The table below lists the distance to the site's neighbours, change in volume per atom and density of states near the Fermi level of 8 indium-doped crystals, all calculated with PBEsol in VASP 6.6.1.

```json
[
  {"crystal": "NbSiC2", "crystal structure": "R3m", "defect": "In-doped, cell of 28 atoms", "mean distance to neighbours (Å)": 2.229, "change in volume (%)": 3.0, "DOS within 0.4 eV of the Fermi level (states/eV per atom)": 0.37},
  {"crystal": "CoNiSi4", "crystal structure": "R-3m", "defect": "In-doped, cell of 24 atoms", "mean distance to neighbours (Å)": 2.446, "change in volume (%)": 3.2, "DOS within 0.4 eV of the Fermi level (states/eV per atom)": 0.22},
  {"crystal": "SrAl4", "crystal structure": "I4/mmm", "defect": "In-doped, cell of 25 atoms", "mean distance to neighbours (Å)": 2.749, "change in volume (%)": 1.4, "DOS within 0.4 eV of the Fermi level (states/eV per atom)": 0.29},
  {"crystal": "Zr3TiSi4", "crystal structure": "Pm", "defect": "In-doped, cell of 32 atoms", "mean distance to neighbours (Å)": 2.784, "change in volume (%)": 1.9, "DOS within 0.4 eV of the Fermi level (states/eV per atom)": 0.36},
  {"crystal": "ZnAgPt2", "crystal structure": "Pmmm", "defect": "In-doped, +1% biaxial strain in the (100) plane, cell of 32 atoms", "mean distance to neighbours (Å)": 2.822, "change in volume (%)": 0.5, "DOS within 0.4 eV of the Fermi level (states/eV per atom)": 0.34},
  {"crystal": "Zr10Sn7", "crystal structure": "P-31m", "defect": "In-doped, cell of 34 atoms", "mean distance to neighbours (Å)": 2.822, "change in volume (%)": -0.1, "DOS within 0.4 eV of the Fermi level (states/eV per atom)": 0.70},
  {"crystal": "Ti3Sb", "crystal structure": "Pm-3n", "defect": "In-doped, cell of 32 atoms", "mean distance to neighbours (Å)": 2.906, "change in volume (%)": 0.3, "DOS within 0.4 eV of the Fermi level (states/eV per atom)": 1.47},
  {"crystal": "ZrAl3", "crystal structure": "I4/mmm", "defect": "In-doped, cell of 32 atoms", "mean distance to neighbours (Å)": 2.971, "change in volume (%)": 1.1, "DOS within 0.4 eV of the Fermi level (states/eV per atom)": 0.26}
]
```

- The distance to the site's neighbours spans from 2.229 Å for In-doped NbSiC2 up to 2.971 Å for In-doped ZrAl3.
- The distance to the site's neighbours and the change in volume per atom pull in opposite directions. A larger distance to the site's neighbours usually means a smaller change in volume per atom.
- Compare In-doped ZrAl3 with In-doped Zr10Sn7: the distance to the site's neighbours is larger for In-doped ZrAl3 (2.971 Å against 2.822 Å), while the change in volume per atom is larger (1.1 % against -0.1 %).
- The mean distance to the site's neighbours is 2.486 Å among the 3 crystals that contain silicon and 2.854 Å among the rest.